## Crystals that contain sulfur compared by density and volume per atom

We calculated the density and volume per atom for 17 crystals that contain sulfur, using PBE in VASP, and collected the results in the table that follows. We didn't calculate the mean atomic mass. You can read it off the chemical formula.

| crystal | structure | density (g/cm³) | mean atomic mass (u) | volume per atom (Å³) |
|---|---|---|---|---|
| ZrHf3S8 | P1 | 4.584 | 73.60 | 26.66 |
| Ge5S | P4/mmm | 4.156 | 65.87 | 26.32 |
| InAgS | P-6m2 | 5.870 | 84.92 | 24.02 |
| ZrSn2S3 | P-3m1 | 4.953 | 70.80 | 23.74 |
| BeCd3S2 | Cmmm | 4.981 | 68.39 | 22.80 |
| HoS4 | P-43m | 4.282 | 58.63 | 22.74 |
| BeCd3S4 | P-4m2 | 4.364 | 59.31 | 22.57 |
| SnS4 | P-43m | 3.648 | 49.39 | 22.48 |
| Au3SbS3 | Pm-3m | 8.761 | 115.55 | 21.90 |
| Nb2Sn2S | P-3m1 | 7.109 | 91.06 | 21.27 |
| Mg2S | I4/mcm | 2.219 | 26.89 | 20.12 |
| Li3SiS6 | Fm-3m | 2.027 | 24.13 | 19.76 |
| VSeS3 | cubic perovskite | 3.969 | 45.22 | 18.92 |
| CaS3 | P4/mmm | 3.010 | 34.06 | 18.79 |
| SnS3 | P4/mmm | 4.755 | 53.72 | 18.76 |
| Na3SF | P4/mbm | 2.223 | 24.01 | 17.93 |
| Mg2OsS6 | P-62m | 4.629 | 47.91 | 17.19 |

The volume per atom and the mean atomic mass go the same way on the whole, in that the larger the one, the higher the other, as a rule rather than without fail. The tendency does not hold for every pair. Ge5S has the larger volume per atom (26.32 Å³ against 21.90 Å³ for Au3SbS3), yet its mean atomic mass of 65.87 u is lower than that of Au3SbS3, at 115.55 u. If you run down the column, ZrHf3S8 has the largest volume per atom at 26.66 Å³, and Mg2OsS6 has the smallest at 17.19 Å³.